**Poisson's ratio, Debye temperature and band gap computed for crystals of space group Pm-3m that contain germanium**

The table lists the Poisson's ratio, Debye temperature and band gap of 6 crystals of space group Pm-3m that contain germanium, as calculated with PBEsol in Quantum ESPRESSO.

| crystal | Poisson's ratio | elastic Debye temperature (K) | band gap (eV) |
|---|---|---|---|
| Mg8Si3Ge | 0.187 | 517.75 | 0.0 |
| Ca3GeN | 0.224 | 423.57 | 0.0 |
| Ca3GeO | 0.172 | 474.81 | 0.0 |
| Ca3GeSe4 | 0.242 | 317.94 | 0.7 |
| Ba3GeSe4 | 0.282 | 216.00 | 0.9 |
| Sr3GeSe4 | 0.254 | 263.99 | 1.0 |

A tendency is seen for the band gap to be smaller in crystals whose Debye temperature is higher. This does not hold for Sr3GeSe4 and Ba3GeSe4. The Debye temperature of Sr3GeSe4 is higher, 263.99 K against 216.00 K, while its band gap is larger, 1.0 eV against 0.9 eV. The mean band gap is 0.9 eV for the 3 crystals that contain selenium and 0.0 eV for all others in the table. The band gap does not change monotonically in the series Ca3GeSe4 0.7 eV, Sr3GeSe4 1.0 eV, Ba3GeSe4 0.9 eV, although only one element is replaced down its group.